11 crystals of space group I-4m2 that contain arsenic listed. Their shear modulus, elastic constant C12 and minimum direct gap were calculated with PBEsol, run in VASP.

```
crystal	shear modulus (GPa)	C12 (GPa)	minimum direct gap (eV)
Al2GaBiAs2	32	23.1	0.23
AlGa2SbAs2	37	24.4	0.26
AlIn2As3	30	27.9	0.27
Al2GaSb2As	32	24.4	0.36
Ga2BAsP2	61	37.0	0.38
AlB2As3	75	28.8	0.55
Al2Ga2B3As7	58	29.3	0.56
Al2GaSbAs2	36	25.2	0.88
Al2InAs3	34	29.2	0.99
Al5As4P	41	31.3	1.45
Al3AsP2	44	34.8	1.74
```

The shear modulus of AlB2As3 is the highest here, 75 GPa. That of AlIn2As3 is the lowest, 30 GPa. Most crystals here follow one pattern. The higher the shear modulus, the higher the elastic constant C12. A few break it. One case that does not fit: AlB2As3 against Al5As4P. The shear modulus of AlB2As3 is higher (75 GPa against 41 GPa). Its elastic constant C12 is lower (28.8 GPa against 31.3 GPa). AlGa2SbAs2 and AlIn2As3 are another exception. AlGa2SbAs2 has the higher shear modulus (37 GPa against 30 GPa), but its elastic constant C12 is lower (24.4 GPa against 27.9 GPa). The 3 crystals that contain boron average 65 GPa in shear modulus. The others average 36 GPa.